**Density, Poisson's ratio, Young's modulus and transverse speed of sound, crystals of space group P6/mmm**

The table lists density, Poisson's ratio, Young's modulus and transverse speed of sound for 12 crystals of space group P6/mmm. All values are calculated with MACE-MPA-0 in MACE 0.3.16.

| crystal | density (g/cm³) | Poisson's ratio | Young's modulus (GPa) | transverse speed of sound (km/s) |
|---|---|---|---|---|
| LaMg2Al3 | 3.446 | 0.23 | 93 | 3.3 |
| MgGa6Fe6 | 7.061 | 0.27 | 153 | 2.9 |
| Sc | 3.089 | 0.28 | 66 | 2.9 |
| GaRu3Ge2 | 8.504 | 0.36 | 132 | 2.4 |
| TaCu2 | 12.272 | 0.34 | 181 | 2.3 |
| Hf | 13.304 | 0.28 | 172 | 2.2 |
| ScRe6Ge6 | 12.765 | 0.38 | 148 | 2.0 |
| BaSrPt10 | 15.379 | 0.33 | 164 | 2.0 |
| ThCu2 | 10.087 | 0.36 | 86 | 1.8 |
| BaPb5 | 9.583 | 0.33 | 30 | 1.1 |
| ThNi2 | 10.554 | 0.45 | 32 | 1.0 |
| TlSb2 | 8.326 | 0.41 | 24 | 1.0 |

Mostly, a crystal with a higher Poisson's ratio has a lower transverse speed of sound. Against the trend, GaRu3Ge2 has a higher Poisson's ratio than BaSrPt10, 0.36 against 0.33, while its transverse speed of sound of 2.4 km/s is higher than the 2.0 km/s of BaSrPt10.